Table of volume per atom and density for crystals of space group P6/mmm

The table lists the volume per atom and density of 14 crystals of space group P6/mmm, calculated with PBE in VASP. The column of mean atomic masses follows from the formulas and requires no calculation of the crystals.

```
crystal	volume per atom (Å³)	density (g/cm³)	mean atomic mass (u)
Nb2Cu	16.56	8.34	83
La2HfO2	22.44	7.23	98
Mg3ZrN2	13.36	3.98	32
Hf5S3	25.41	8.08	124
BiO	23.24	8.04	112
MgSn4N	23.38	6.07	86
NiSi2	20.62	3.08	38
RbTaAs2	35.60	4.85	104
Zn2Tl	22.43	8.27	112
Hf5F	21.04	11.99	152
CaLa2Cd3	33.80	5.36	109
Tl3ICl2	39.04	5.75	135
Na3AlO3	16.82	2.03	21
Sc2Cu3	20.73	4.50	56
```

The largest volume per atom in the table is found for Tl3ICl2, with 39.04 Å³. The smallest volume per atom is that of Mg3ZrN2, with 13.36 Å³. Crystals with a higher mean atomic mass tend to have a larger volume per atom, although not without exception.

Compared with RbTaAs2, Hf5F has a higher mean atomic mass (152 u against 104 u) and nevertheless a smaller volume per atom (21.04 Å³ against 35.60 Å³). Likewise, the mean atomic mass of Zn2Tl (112 u) is higher than that of MgSn4N (86 u), while the volume per atom of Zn2Tl (22.43 Å³) is smaller than that of MgSn4N (23.38 Å³).